### Table of surface energy, mean nearest-neighbour distance, density of states near the Fermi level and work function: films with (11-20) faces

This table holds surface energy, mean nearest-neighbour distance, density of states near the Fermi level and work function of 17 films with (11-20) faces. Each value is an r2SCAN+rVV10 result from the unnamed code.

| crystal | crystal structure | film | surface energy (J/m²) | mean nearest-neighbour distance (Å) | DOS within 0.2 eV of the Fermi level (states/eV per atom) | work function (eV) |
|---|---|---|---|---|---|---|
| Ti2CoNi2Si4(11-20) | P3m1 | 7.7 Å | 2.392 | 2.295 | 0.55 | 4.481 |
| Ti3Al2Mo(11-20) | P-3m1 | 8.9 Å | 2.513 | 2.671 | 0.90 | 4.684 |
| Al3NiPt(11-20) | P3m1 | 8.3 Å | 1.896 | 2.446 | 0.31 | 4.823 |
| LiNiSO(11-20) | P3m1 | 4.5 Å | 1.017 | 1.967 | 0.52 | 5.206 |
| NbN(11-20) | WC type | 14.6 Å | 3.538 | 2.182 | 0.33 | 4.236 |
| ThAl2(11-20) | P6/mmm | 8.8 Å | 1.707 | 2.799 | 0.74 | 4.195 |
| LiOsO3(11-20) | R-3c | 5.1 Å | 1.622 | 1.862 | 0.59 | 5.116 |
| Ta2BP(11-20) | R-3m | 10.0 Å | 2.840 | 2.284 | 0.31 | 4.509 |
| Co2NiSi6(11-20) | P-3m1 | 5.6 Å | 2.084 | 2.277 | 0.49 | 4.972 |
| WMoN2(11-20) | P3m1 | 4.4 Å | 1.712 | 1.960 | 0.38 | 3.648 |
| TaWC(11-20) | P3m1 | 4.6 Å | 3.892 | 2.079 | 0.73 | 3.853 |
| Al3Ni2(11-20) | P-3m1 | 4.0 Å | 2.047 | 2.399 | 0.67 | 4.689 |
| CoPtSi4(11-20) | R-3m | 7.8 Å | 1.736 | 2.325 | 0.36 | 5.162 |
| LaI(11-20) | NiAs type | 4.0 Å | 0.779 | 3.345 | 1.77 | 2.723 |
| InCu2Sb(11-20) | P-6m2 | 12.6 Å | 1.077 | 2.568 | 0.34 | 4.514 |
| Zr2TaSiC4(11-20) | P3m1 | 8.5 Å | 1.769 | 2.004 | 0.26 | 3.254 |
| MoGeO2(11-20) | R-3m | 5.6 Å | 1.201 | 2.023 | 0.26 | 4.309 |

Of all entries, LiNiSO(11-20) shows the largest work function (5.206 eV) and LaI(11-20) the smallest (2.723 eV). Across these crystals, mean nearest-neighbour distance does not follow work function in any clear way. Nearly equal work function (4.236 eV for NbN(11-20), 4.195 eV for ThAl2(11-20)) comes here with clearly different mean nearest-neighbour distance, 2.182 Å against 2.799 Å.